Band gaps computed for crystals of space group P-1

The table lists the band gaps of 8 crystals of space group P-1, as calculated with LDA in SIESTA 5.4.2. Relaxation of the crystal structures had been carried out with PBEsol in advance. The mean atomic mass is not a calculated result but follows from the formula.

| crystal | mean atomic mass (u) | band gap (eV) |
|---|---|---|
| FeRh2Te4 | 110.29 | 0.0 |
| Sn3Te2S2 | 96.49 | 0.0 |
| Sn3Se2S2 | 82.60 | 0.0 |
| Ca2MgBi2H4O10 | 36.13 | 1.3 |
| Ca2MgSb2H4O10 | 26.95 | 2.7 |
| MgAl4 | 26.45 | 0.0 |
| Ca2MgAs2H4O10 | 22.02 | 3.8 |
| Ca2MgP2H4O10 | 17.39 | 5.5 |

The band gap mostly decreases as the mean atomic mass increases. An exception is Ca2MgBi2H4O10: its mean atomic mass is higher than that of MgAl4 (36.13 u against 26.45 u), yet its band gap is larger (1.3 eV against 0.0 eV). Along Ca2MgP2H4O10 5.5 eV, Ca2MgAs2H4O10 3.8 eV, Ca2MgSb2H4O10 2.7 eV, Ca2MgBi2H4O10 1.3 eV, where only one element changes down a group, the band gap decreases at every step. Ca2MgSb2H4O10 and MgAl4 have nearly the same mean atomic mass (26.95 u and 26.45 u), but their band gap differs clearly (2.7 eV and 0.0 eV).